The following 14 crystals that contain iodine are listed with their band gap on the k-point mesh, volume per atom and maximum atomic spin moment, as calculated with PBE+U in the program VASP. A gap below 0.1 eV counts as zero. The mean atomic mass requires no calculation beyond the formula, so it is not a computed result.

<table>
<tr><th>crystal</th><th>structure</th><th>gap on the k-point mesh (eV)</th><th>volume per atom (Å³)</th><th>max. spin moment of an atom (μB)</th><th>mean atomic mass (u)</th></tr>
<tr><td>Sr4Mn6IO18</td><td>I23</td><td>0.0</td><td>13.7</td><td>3.1</td><td>38</td></tr>
<tr><td>CoIO4</td><td>Pnma</td><td>1.2</td><td>14.2</td><td>2.9</td><td>42</td></tr>
<tr><td>MnI2O7</td><td>Cmcm</td><td>0.2</td><td>14.6</td><td>3.1</td><td>42</td></tr>
<tr><td>MnI3O9</td><td>P2_1</td><td>1.2</td><td>15.8</td><td>3.9</td><td>45</td></tr>
<tr><td>FeI3O9</td><td>P6_3</td><td>2.7</td><td>15.8</td><td>4.3</td><td>45</td></tr>
<tr><td>FeI2O6</td><td>P2_1</td><td>2.4</td><td>16.1</td><td>3.8</td><td>45</td></tr>
<tr><td>NiCu2I6O18</td><td>P-1</td><td>0.7</td><td>19.1</td><td>1.8</td><td>46</td></tr>
<tr><td>Cs2MnI6O18</td><td>R-3</td><td>1.7</td><td>17.9</td><td>3.2</td><td>51</td></tr>
<tr><td>VTl2I6O18</td><td>P-1</td><td>1.7</td><td>17.0</td><td>1.0</td><td>56</td></tr>
<tr><td>Na3GdI6</td><td>C2</td><td>3.2</td><td>41.6</td><td>6.9</td><td>99</td></tr>
<tr><td>GdIO</td><td>Fddd</td><td>1.2</td><td>23.7</td><td>6.8</td><td>100</td></tr>
<tr><td>Rb2GdAgI6</td><td>Fm-3m</td><td>2.5</td><td>45.2</td><td>6.9</td><td>120</td></tr>
<tr><td>Sr2EuI6</td><td>C2/c</td><td>3.6</td><td>45.7</td><td>6.8</td><td>121</td></tr>
<tr><td>Eu4I6O</td><td>P6_3mc</td><td>2.7</td><td>35.8</td><td>6.7</td><td>126</td></tr>
</table>

Of the crystals listed, 11 contain oxygen. Their mean maximum atomic spin moment is 3.7 μB, while that of the others is 6.9 μB. As a rule, the crystals with the larger volume per atom are also those whose maximum atomic spin moment is larger. The trend does not hold everywhere. Compared with MnI3O9, NiCu2I6O18 has a larger volume per atom (19.1 Å³ against 15.8 Å³), but its maximum atomic spin moment is smaller (1.8 μB against 3.9 μB).